The volume per atom, density of states near the Fermi level and formation energy of crystals that contain molybdenum

Calculations with r2SCAN, run in the unnamed plane-wave code, supply the volume per atom, density of states near the Fermi level and formation energy of the 8 crystals that contain molybdenum in the table.

<table>
<tr><th>crystal</th><th>structure</th><th>volume per atom (Å³)</th><th>DOS within 0.2 eV of the Fermi level (states/eV per atom)</th><th>formation energy (eV/atom)</th></tr>
<tr><td>Pt9Mo</td><td>P-6m2</td><td>15.4</td><td>1.32</td><td>-0.031</td></tr>
<tr><td>NiMo2</td><td>fluorite</td><td>15.6</td><td>1.21</td><td>0.726</td></tr>
<tr><td>TiTa4Mo5</td><td>P4/mmm</td><td>16.5</td><td>0.89</td><td>-0.156</td></tr>
<tr><td>WMo</td><td>Imma</td><td>15.8</td><td>0.47</td><td>-0.005</td></tr>
<tr><td>NbMoN2</td><td>Pmm2</td><td>10.5</td><td>0.39</td><td>-0.884</td></tr>
<tr><td>HfTiMo2N4</td><td>P2/m</td><td>10.4</td><td>0.33</td><td>-1.062</td></tr>
<tr><td>TaMoSi</td><td>P-62m</td><td>15.2</td><td>0.32</td><td>-0.567</td></tr>
<tr><td>W2MoSi5Ge</td><td>Cm</td><td>13.7</td><td>0.07</td><td>-0.281</td></tr>
</table>

Of all entries, TiTa4Mo5 shows the largest volume per atom (16.5 Å³), while HfTiMo2N4 shows the smallest (10.4 Å³). On the whole, the formation energy grows with the volume per atom: where the volume per atom is larger, the formation energy is mostly higher too. TiTa4Mo5 and NiMo2 run against this trend: TiTa4Mo5 has the larger volume per atom (16.5 Å³ against 15.6 Å³), yet its formation energy is lower, -0.156 eV/atom against 0.726 eV/atom. With almost equal volume per atom (15.4 Å³ for Pt9Mo, 15.6 Å³ for NiMo2), the two crystals still reach quite different values of formation energy, -0.031 eV/atom and 0.726 eV/atom.